### Crystals that contain vanadium, calculated density and maximum atomic spin moment

Listed: density and maximum atomic spin moment of 7 crystals that contain vanadium. All values were calculated with r2SCAN+D3(BJ) in VASP.

```
crystal,density (g/cm³),max. spin moment of an atom (μB)
VSe2 (R3m),5.7,1.27
VP2S6 (R3),2.7,1.39
V3SnSe8 (P-3m1),5.7,1.44
VSn3Se8 (P-3m1),5.9,1.53
HfTiVTe2S4 (Cm),5.3,1.71
VPtTe4 (P2/m),8.1,1.90
VPt2Te3Se3 (P3m1),8.6,1.95
```

The density ranges from 2.7 g/cm³ for VP2S6 to 8.6 g/cm³ for VPt2Te3Se3. Crystals with a higher density mostly have a larger maximum atomic spin moment as well. An exception is VSe2: its density is higher than that of HfTiVTe2S4 (5.7 g/cm³ against 5.3 g/cm³), yet its maximum atomic spin moment is smaller (1.27 μB against 1.71 μB).